This page collects calculated work function, surface energy and mean nearest-neighbour distance for 10 films with (10-10) faces. The calculations used PBE as implemented in VASP 6.6.1.

| crystal | crystal structure | film | work function (eV) | surface energy (J/m²) | mean nearest-neighbour distance (Å) |
|---|---|---|---|---|---|
| VP(10-10) | NiAs type | 8.1 Å | 4.8 | 1.6 | 2.347 |
| YMgTl(10-10) | P-62m | 6.5 Å | 3.2 | 1.1 | 2.989 |
| AgPt(10-10) | R-3m | 5.7 Å | 4.9 | 1.4 | 2.743 |
| Al3Cu2(10-10) | P-3m1 | 10.8 Å | 4.5 | 1.4 | 2.478 |
| Ta2C(10-10) | CdI2 type | 5.4 Å | 3.7 | 3.5 | 2.126 |
| PtTe2(10-10) | CdI2 type | 14.0 Å | 4.9 | 0.5 | 2.683 |
| Re2N(10-10) | P6_3/mmc | 9.9 Å | 5.2 | 2.7 | 2.142 |
| ZrHf2C3(10-10) | P-3m1 | 5.7 Å | 4.0 | 3.8 | 2.137 |
| TaNb3V2N6(10-10) | P-62m | 4.3 Å | 3.8 | 2.7 | 2.037 |
| Ni(10-10) | hcp | 17.2 Å | 4.9 | 1.9 | 2.459 |

There is a general tendency for the surface energy to be lower in crystals where the mean nearest-neighbour distance is larger. ZrHf2C3(10-10) and TaNb3V2N6(10-10) break the pattern. ZrHf2C3(10-10) has the larger mean nearest-neighbour distance, 2.137 Å to 2.037 Å, but its surface energy is higher, 3.8 J/m² to 2.7 J/m². ZrHf2C3(10-10) has the highest surface energy, at 3.8 J/m². PtTe2(10-10) has the lowest, at 0.5 J/m².